Each row gives distance to the site's neighbours and change in volume per atom for one of 16 phosphorus-doped crystals that contain tin. The numbers were calculated with GFN1-xTB, using tblite.

| crystal | crystal structure | defect | mean distance to neighbours (Å) | change in volume (%) |
|---|---|---|---|---|
| SiGe3Sn2 | P3m1 | P-doped, cell of 24 atoms | 2.53 | −0.801 |
| SiSn | wurtzite | P-doped, cell of 36 atoms | 2.60 | −0.226 |
| Ge9Sn | R3m | P-doped, cell of 30 atoms | 2.53 | −0.478 |
| Si2Ge3Sn | P3m1 | P-doped, cell of 24 atoms | 2.54 | −1.185 |
| Si2Sn | F222 | P-doped, +1.6% biaxial strain in the (110) plane, cell of 30 atoms | 2.39 | −0.512 |
| Si4Ge7Sn | P3m1 | P-doped, cell of 36 atoms | 2.50 | −0.163 |
| Ge2Sn | P-3m1 | P-doped, cell of 24 atoms | 2.55 | −0.242 |
| Si3Ge4Sn3 | Cm | P-doped, cell of 30 atoms | 2.57 | −0.977 |
| Si4Ge5Sn | Imm2 | P-doped, cell of 30 atoms | 2.40 | −1.675 |
| Ge3Sn | R3m | P-doped, cell of 28 atoms | 2.55 | −0.466 |
| Si7Ge6Sn | R3m | P-doped, cell of 42 atoms | 2.51 | −0.094 |
| Ge4Sn | R3m | P-doped, cell of 30 atoms | 2.46 | −1.617 |
| Si4GeSnC4 | P3m1 | P-doped, cell of 30 atoms | 2.28 | 3.387 |
| Si3Sn | R3m | P-doped, cell of 28 atoms | 2.47 | −0.747 |
| Si4Sn | R-3m | P-doped, cell of 30 atoms | 2.43 | −1.032 |
| Si7Sn | I-42m | P-doped, cell of 32 atoms | 2.40 | −0.905 |

The distance to the site's neighbours does not follow the change in volume per atom in any obvious way. The largest change in volume per atom in the table belongs to P-doped Si4GeSnC4, at 3.387 %. The smallest belongs to P-doped Si4Ge5Sn, at −1.675 %.